# Computed elastic constant C11 and minimum optical phonon frequency for crystals that contain barium

The 9 crystals that contain barium in the table below were treated with WC in SIESTA, and their calculated elastic constant C11 and minimum optical phonon frequency are listed.

| crystal | structure | C11 (GPa) | min. optical phonon at Γ (cm⁻¹) |
|---|---|---|---|
| BaIn3 | Cu3Au type | 55.94 | 30 |
| BaTiTe3 | P6_3/mmc | 60.85 | -65 |
| BaPbH6 | R-3m | 68.92 | -164 |
| BaCa2PbSe | P4/mmm | 81.19 | -70 |
| BaCa2PbS | P4/mmm | 85.82 | -53 |
| BaLi2Se2 | I4/mmm | 91.56 | 72 |
| BaAu2Se2 | I4/mmm | 99.22 | -32 |
| Ba2TiPbO6 | Fm-3m | 283.10 | -56 |
| BaSrHf2O6 | Fm-3m | 366.46 | -120 |

For the crystals in the table, the elastic constant C11 and the minimum optical phonon frequency appear to be unrelated. Values of the elastic constant C11 range from 55.94 GPa for BaIn3 to 366.46 GPa for BaSrHf2O6.

By convention, imaginary phonon frequencies are reported here as negative numbers, and their appearance signals that the structure is not stable in this form.